Crystals of space group Cc that contain phosphorus compared by volume per atom and lattice parameter c

For 8 crystals of space group Cc that contain phosphorus, the volume per atom and lattice parameter c given here were computed with PET-MAD-S 1.6, using UPET. Mean atomic masses are listed for reference. They follow from the formulas rather than from the calculations.

```
crystal,volume per atom (Å³),c (Å),mean atomic mass (u)
Si5GeP8,20.90,7.073,32.9
Al2GaP3,20.43,6.699,36.1
Ga2BP3,16.89,6.213,40.5
Al3As2P,22.10,6.873,43.6
RbAlPBr,32.21,5.862,55.8
Ga3AsP2,21.04,6.762,57.7
SrLa2P2Cl2,26.79,7.553,71.2
GaIn2AsP2,24.59,7.091,72.7
```

There is a broad tendency for the volume per atom to follow the mean atomic mass, so that a higher mean atomic mass mostly comes with a larger volume per atom. Among the crystals that break the pattern are Ga2BP3 and Si5GeP8, where a higher mean atomic mass for Ga2BP3 (40.5 u against 32.9 u) goes with a smaller volume per atom (16.89 Å³ against 20.90 Å³). Another departure from the trend appears with GaIn2AsP2 and RbAlPBr. Although the mean atomic mass of GaIn2AsP2 is higher (72.7 u compared with 55.8 u for RbAlPBr), its volume per atom (24.59 Å³) is smaller than that of RbAlPBr (32.21 Å³). Separating out the 4 crystals that contain gallium gives a mean volume per atom of 20.74 Å³ for that group and 25.50 Å³ for the remainder. No crystal here exceeds RbAlPBr in volume per atom, and none falls below Ga2BP3, whose value of 16.89 Å³ compares with 32.21 Å³ for RbAlPBr.